Computed values of elastic constant C11 and shear modulus for crystals with the spinel structure

The table below contains 9 crystals with the spinel structure, together with their elastic constant C11 and shear modulus as calculated in SevenNet with SevenNet-0.

| crystal | C11 (GPa) | shear modulus (GPa) |
|---|---|---|
| ZnAl2O4 | 261.15 | 89.61 |
| ZnGa2O4 | 214.73 | 63.54 |
| Sc2CdO4 | 182.92 | 51.24 |
| ZnAl2S4 | 116.09 | 38.59 |
| MgAl2S4 | 102.24 | 32.25 |
| Cr2NiS4 | 113.55 | 28.18 |
| Al2CdS4 | 103.52 | 27.75 |
| La2CdS4 | 69.23 | 18.14 |
| LiMn2Se4 | 43.99 | 11.27 |

The elastic constant C11 broadly follows the shear modulus: where the shear modulus is higher, the elastic constant C11 is mostly higher too. One exception concerns MgAl2S4 and Cr2NiS4. The shear modulus is higher for MgAl2S4 (32.25 GPa) than for Cr2NiS4 (28.18 GPa), while the elastic constant C11 of MgAl2S4, at 102.24 GPa, is lower than that of Cr2NiS4, at 113.55 GPa. The elastic constant C11 ranges from 43.99 GPa for LiMn2Se4 to 261.15 GPa for ZnAl2O4. Among the crystals listed, 3 contain oxygen. Their mean elastic constant C11 is 219.60 GPa, compared with 91.44 GPa for the rest.